The table lists the surface energy and work function of 11 films that contain silver, calculated with LDA in Quantum ESPRESSO 7.5.

| crystal | crystal structure | film | surface energy (J/m²) | work function (eV) |
|---|---|---|---|---|
| YAg2(100) | I4/mmm | 7.3 Å | 1.599 | 3.644 |
| SrAg2Sn2(100) | I4/mmm | 9.2 Å | 0.892 | 4.175 |
| SrAgAs(11-20) | P6_3/mmc | 6.7 Å | 1.079 | 4.254 |
| ZnAg3(010) | C2/m | 4.3 Å | 1.347 | 4.307 |
| Ag2F(11-20) | CdI2 type | 7.2 Å | 1.018 | 4.715 |
| Ag3Hg(111) | Cu3Au type | 7.1 Å | 0.944 | 4.796 |
| CrAgTeSe(11-20) | R3m | 3.8 Å | 0.485 | 4.848 |
| Ag3Au(001) | C2/m | 14.7 Å | 1.333 | 5.049 |
| AgSe(010) | C2/c | 6.2 Å | 0.818 | 5.161 |
| AgAuSeS(11-20) | R3m | 6.0 Å | 0.244 | 5.546 |
| CuAgF4(001) | P2_1/c | 8.0 Å | 0.316 | 6.836 |

A higher surface energy generally goes with a smaller work function, although not in every case. The tendency does not hold for Ag3Au(001) and SrAg2Sn2(100). Although Ag3Au(001) has a higher surface energy, 1.333 J/m² compared with 0.892 J/m², its work function of 5.049 eV is larger than the 4.175 eV of SrAg2Sn2(100).

Of all crystals listed, YAg2(100) has the highest surface energy (1.599 J/m²), while AgAuSeS(11-20) has the lowest surface energy (0.244 J/m²). The mean surface energy is 0.516 J/m² among the 3 crystals that contain selenium and 1.066 J/m² among the others.